### Calculated maximum shift of a host atom, outward shift of the neighbours and defect formation energy of silicon vacancies

Listed below are the calculated maximum shift of a host atom, outward shift of the neighbours and defect formation energy of 9 silicon vacancies. The calculations were done with MACE-MPA-0 in MACE 0.3.16.

```
crystal     crystal structure                                                     defect  max. shift of a host atom (Å)  mean outward shift of neighbours (Å)  defect formation energy (eV)
Si9Ge                     R3m                 Si vacancy (site 9 of 9), cell of 29 atoms                          0.330                                 -0.31                           2.1
Si                       Cmcm                 Si vacancy (site 2 of 3), cell of 59 atoms                          0.408                                 -0.30                           2.6
Si4Ge                    C2/m                 Si vacancy (site 2 of 4), cell of 29 atoms                          0.329                                 -0.29                           2.3
Si7Ge                   P-43m       Si vacancy (next to 1 Ge and 3 Si), cell of 31 atoms                          0.437                                 -0.28                           2.4
Si7Ge3                     Cm                 Si vacancy (site 2 of 7), cell of 29 atoms                          0.486                                 -0.28                           2.5
SiGe3                   P-6m2                               Si vacancy, cell of 31 atoms                          0.532                                 -0.26                           1.9
Be2Si2As3P                 Pm        Si vacancy (next to 3 As and 1 P), cell of 31 atoms                          0.382                                 -0.06                           2.1
W4MoSi10                 Immm  Si vacancy (next to 1 Mo, 5 Si and 4 W), cell of 29 atoms                          0.090                                 -0.02                           2.0
Ni5Pt3Si8                  Pm                 Si vacancy (site 1 of 8), cell of 31 atoms                          0.115                                  0.01                           1.4
```

Looking down the table, one sees that the defect formation energy mostly runs opposite to the outward shift of the neighbours: crystals with a larger outward shift of the neighbours usually have a lower defect formation energy. A comparison of the Si vacancy in Si7Ge3 with the Si vacancy in Si9Ge runs against this tendency: the Si vacancy in Si7Ge3 has a larger outward shift of the neighbours (-0.28 Å against -0.31 Å), and yet its defect formation energy, 2.5 eV, is higher than the 2.1 eV of the Si vacancy in Si9Ge. The defect formation energy is highest for the Si vacancy in Si (2.6 eV) and lowest for the Si vacancy in Ni5Pt3Si8 (1.4 eV). The defects are neutral, and their energies refer to atoms exchanged with the pure elements.